Listed here are 16 films with (11-20) faces with their mean nearest-neighbour distance, minimum direct gap, electron affinity and ionisation energy, all calculated at the PBE level using Quantum ESPRESSO.

```
crystal            crystal structure                   film  mean nearest-neighbour distance (Å)  minimum direct gap (eV)  electron affinity (eV)  ionisation energy (eV)
YScAlN3(11-20)                  P3m1                  9.6 Å                                 2.05                    1.338                    2.12                   3.192
Pb2SeS(11-20)                   R-3m                  8.6 Å                                 2.79                    1.356                    3.42                   4.752
Pb5TeS4(11-20)                  R-3m                  4.3 Å                                 2.76                    1.677                    3.13                   4.801
ZnCdTe2(11-20)                   R3m                  6.8 Å                                 2.69                    1.557                    3.71                   5.272
SnGeSiC(11-20)                   R3m                  7.5 Å                                 2.06                    0.287                    4.29                   4.485
CaMg2Bi2(11-20)                P-3m1                  4.8 Å                                 2.97                    1.242                    3.27                   4.515
Ca2Zn2SeS3(11-20)               P3m1                  6.3 Å                                 2.46                    2.398                    2.82                   5.209
KBiO3(11-20)                    R-3c                  6.0 Å                                 2.19                    0.169                    5.51                   5.680
ZnGeN2(11-20)                    R3m                  4.8 Å                                 1.84                    0.852                    5.02                   5.597
AlInCdO4(11-20)                  R3m                  6.7 Å                                 1.98                    1.313                    4.81                   6.056
AlInP2(11-20)                      –  8 Å, P at the surface                                 2.40                    1.742                    4.02                   5.534
ZnCdBrN(11-20)                   R3m                  5.2 Å                                 2.11                    1.003                    4.35                   4.987
CsK3Cl4(11-20)                  R-3m                  4.6 Å                                 3.04                    4.520                    1.42                   5.944
Mg2ZnCdO4(11-20)                 R3m                  6.2 Å                                 2.00                    1.187                    4.05                   5.232
MgZnSeS(11-20)                  P3m1                 10.1 Å                                 2.38                    2.428                    3.57                   5.997
CdPbSeS(11-20)                   R3m                  8.3 Å                                 2.62                    1.809                    3.51                   4.968
```

The largest minimum direct gap belongs to CsK3Cl4(11-20) (4.520 eV), the smallest minimum direct gap to KBiO3(11-20) (0.169 eV). Crystals with a larger electron affinity tend to have a smaller minimum direct gap. The tendency does not hold for MgZnSeS(11-20) against YScAlN3(11-20): the electron affinity is larger for MgZnSeS(11-20) (3.57 eV against 2.12 eV), whereas its minimum direct gap is larger (2.428 eV against 1.338 eV). AlInP2(11-20) and CaMg2Bi2(11-20) are a further exception: AlInP2(11-20) has the larger electron affinity (4.02 eV against 3.27 eV), yet its minimum direct gap is larger (1.742 eV against 1.242 eV).